### Table of density, elastic constant C44, elastic constant C11 and Young's modulus for crystals that contain aluminium

Here I have collected density, elastic constant C44, elastic constant C11 and Young's modulus for 8 crystals that contain aluminium. All values were calculated with SevenNet-0, using SevenNet. These results say nothing about whether every one of these crystals can actually be made, and some are known only from calculations.

| crystal | density (g/cm³) | C44 (GPa) | C11 (GPa) | Young's modulus (GPa) |
|---|---|---|---|---|
| TiAl2Ir (I-4m2) | 8.2 | 21.45 | 193 | 43 |
| TaAlRu2 (P4/mmm) | 11.6 | 56.30 | 350 | 160 |
| Al2GaInO6 (R32) | 5.4 | 65.85 | 323 | 199 |
| AlInO3 (R-3c) | 6.1 | 71.21 | 292 | 161 |
| TiAlCoRu (F-43m) | 7.3 | 73.34 | 271 | 166 |
| Lu3ScAl2Ga2O12 (R3) | 7.3 | 74.71 | 314 | 196 |
| LaAlO3 (R-3c) | 6.4 | 85.32 | 259 | 161 |
| Nb3Al3C5 (P6_3/mmc) | 5.5 | 101.38 | 366 | 257 |

Crystals with a higher elastic constant C44 tend to have a higher Young's modulus as well, though not in every case. LaAlO3 and Al2GaInO6 go against this tendency. LaAlO3 has the higher elastic constant C44 (85.32 GPa against 65.85 GPa), yet its Young's modulus is lower (161 GPa against 199 GPa). Nb3Al3C5 has the highest elastic constant C44 here, at 101.38 GPa, and TiAl2Ir the lowest, at 21.45 GPa.